A table of substitution energy and maximum gap near the Fermi level for point defects in crystals that contain sulfur

The 10 point defects in crystals that contain sulfur in the following table are characterised by their substitution energy and maximum gap near the Fermi level, each value being the result of a calculation with rev-vdW-DF2 in Quantum ESPRESSO 7.5.

```
crystal	crystal structure	defect	substitution energy (eV)	max. gap near the Fermi level (eV)
GeS	Pnma	P-doped, cell of 32 atoms	1.7	0.92
ZnCdHgS3	C2	Li-doped, cell of 24 atoms	-0.2	0.86
Ga2SeS	P-6m2	Bi-doped, cell of 32 atoms	2.5	0.81
HfSnS4	P-3m1	Bi-doped, cell of 24 atoms	5.0	0.79
Ge2SeS	Pmn2_1	Ga-doped, cell of 32 atoms	0.2	0.76
ZnPbS2	P6_3mc	Bi-doped, cell of 32 atoms	1.1	0.64
W2Te3S	P3m1	I-doped, cell of 24 atoms	1.6	0.45
W2Te2SeS	P3m1	Bi-doped, cell of 24 atoms	1.3	0.37
ZnSnS2	R-3m	N-doped, cell of 32 atoms	1.5	0.33
GeSb2S4	R3m	B-doped, cell of 28 atoms	0.6	0.30
```

If one sets the substitution energy against the maximum gap near the Fermi level, no consistent pattern emerges for these crystals. Among these crystals the substitution energy is highest for Bi-doped HfSnS4, at 5.0 eV, and lowest for Li-doped ZnCdHgS3, at -0.2 eV.

Throughout, the defects carry no charge, and their energies are referred to the pure elements as the source and sink of atoms.